The 15 films that contain cadmium in this table are compared by minimum direct gap and ionisation energy. The calculations used SCAN and were run in VASP 6.6.1. The crystal structures were relaxed beforehand with PBEsol.

\begin{tabular}{lrrrr}
\hline
crystal & crystal structure & film & minimum direct gap (eV) & ionisation energy (eV) \\
\hline
Cd2P3I(001) & C2/c & 7.4 Å & 0.44 & 4.899 \\
CdSiN2(11-20) & R3m & 9.4 Å & 0.59 & 5.148 \\
CdS2(001) & Pa-3 & 15.7 Å & 1.90 & 5.216 \\
CdPbO2(010) & P2\_1/m & 8.0 Å & 2.43 & 5.347 \\
CdTe(11-20) & wurtzite & 11.5 Å & 1.80 & 5.547 \\
CdPbS2(10-10) & R-3m & 6.9 Å & 1.59 & 5.733 \\
CdHgSeS(11-20) & R3m & 8.5 Å & 1.29 & 5.844 \\
Zn4CdSe5(11-20) & R3m & 8.1 Å & 2.18 & 5.976 \\
ZnCd2SeS2(010) & Imm2 & 12.2 Å & 1.87 & 5.980 \\
Cd5Se2S3(11-20) & R3m & 6.3 Å & 2.01 & 6.007 \\
Cd2SnO4(010) & – & 10 Å, Cd at the surface & 1.06 & 6.156 \\
Zn2Cd3Se2S3(11-20) & R3m & 8.1 Å & 2.16 & 6.162 \\
CdGeSnO4(010) & – & 10 Å, Ge at the surface & 2.50 & 6.324 \\
CdZnS2(11-20) & – & 8 Å, S at the surface & 2.62 & 6.406 \\
MgCdS2(11-20) & P3m1 & 8.2 Å & 3.00 & 6.658 \\
\hline
\end{tabular}

MgCdS2(11-20) has the largest minimum direct gap in the table (3.00 eV). The smallest minimum direct gap is found for Cd2P3I(001) (0.44 eV). There is a general tendency for the minimum direct gap to be larger where the ionisation energy is higher. Cd2SnO4(010) and CdPbO2(010) run against this tendency. Although the ionisation energy of Cd2SnO4(010) is higher, 6.156 eV as against 5.347 eV, its minimum direct gap (1.06 eV) is smaller than that of CdPbO2(010) (2.43 eV). Likewise, CdHgSeS(11-20) has a higher ionisation energy than CdS2(001) (5.844 eV versus 5.216 eV), while the minimum direct gap of CdHgSeS(11-20) is smaller (1.29 eV versus 1.90 eV). Similar ionisation energies do not imply similar minimum direct gaps. CdSiN2(11-20) has an ionisation energy of 5.148 eV and CdS2(001) one of 5.216 eV, yet their minimum direct gaps are 0.59 eV and 1.90 eV.